**Minimum direct gap and electron affinity of films that contain hafnium from calculation**

Here you find 6 films that contain hafnium with their minimum direct gap and electron affinity, each calculated with HSEsol in VASP 6.6.1. You start from structures that were already relaxed with PBE.

```
crystal         crystal structure                    film  minimum direct gap (eV)  electron affinity (eV)
HfTiO4(100)                Pmn2_1                   7.8 Å                    5.496                    3.06
MgHf2O5(001)                 Cmcm                  10.5 Å                    5.224                    1.65
HfO2(001)                  rutile                   4.8 Å                    3.960                    1.93
Hf2Sn3O10(110)                  –  7 Å, Hf at the surface                    3.118                    4.17
HfNF(100)                  Pmn2_1                   8.3 Å                    2.949                    2.09
CaHfTeO2(100)                I4mm                   7.6 Å                    1.898                    1.68
```

The electron affinity goes up and down with no clear dependence on the minimum direct gap. Of all entries, Hf2Sn3O10(110) shows the largest electron affinity (4.17 eV) and MgHf2O5(001) the smallest (1.65 eV).